The table lists the outward shift of the neighbours and maximum gap near the Fermi level of 13 point defects in crystals that contain sulfur. I calculated all values with PBE+D3(BJ) in VASP 6.6.1.

```
crystal     crystal structure                                                                  defect  mean outward shift of neighbours (Å)  max. gap near the Fermi level (eV)
WMoSe2S2                P-6m2                                      S-on-Mo antisite, cell of 24 atoms                                   0.0                                0.24
Hf2TiS6                 P-3m1                               S vacancy (site 2 of 3), cell of 35 atoms                                   0.3                                0.36
In4TeSe2S                P3m1                                      S-on-Te antisite, cell of 32 atoms                                  -0.1                                0.29
Sn2SeS3                  P3m1                     Sn vacancy (next to 3 S and 3 Se), cell of 23 atoms                                   0.0                                0.63
W3MoSe6S2                P3m1                        S-on-Se antisite (site 3 of 6), cell of 36 atoms                                   0.0                                0.56
WMoTeS3                  Imm2                                      S-on-Te antisite, cell of 24 atoms                                  -0.1                                0.54
GaIn3Se2S2               P3m1                              S vacancy (next to 3 In), cell of 31 atoms                                  -0.2                                0.53
GaIn3Se3S                P3m1                        S-on-Se antisite (site 1 of 3), cell of 32 atoms                                   0.0                                0.47
W2Mo2Se3S5               P3m1                        W-on-Mo antisite (site 1 of 2), cell of 36 atoms                                   0.0                                0.43
W4MoSe5S5                  Cm                        S-on-Se antisite (site 4 of 5), cell of 30 atoms                                   0.0                                0.87
Sb2TeSeS                  R3m                                      Sb-on-S antisite, cell of 35 atoms                                   0.0                                0.33
HfS2                CdI2 type  Hf vacancy, +1.5% biaxial strain in the (0001) plane, cell of 26 atoms                                   0.0                                1.17
In4Te2SeS                P3m1                                             S vacancy, cell of 31 atoms                                  -0.3                                0.28
```

At the top of the maximum gap near the Fermi level range is the Hf vacancy in HfS2 with 1.17 eV, and at the bottom is the S-on-Mo antisite in WMoSe2S2 with 0.24 eV. Across the table, the maximum gap near the Fermi level and the outward shift of the neighbours vary without a clear pattern between them. For the crystals that contain selenium, 10 in all, the mean maximum gap near the Fermi level comes to 0.46 eV, against 0.69 eV for the remaining ones.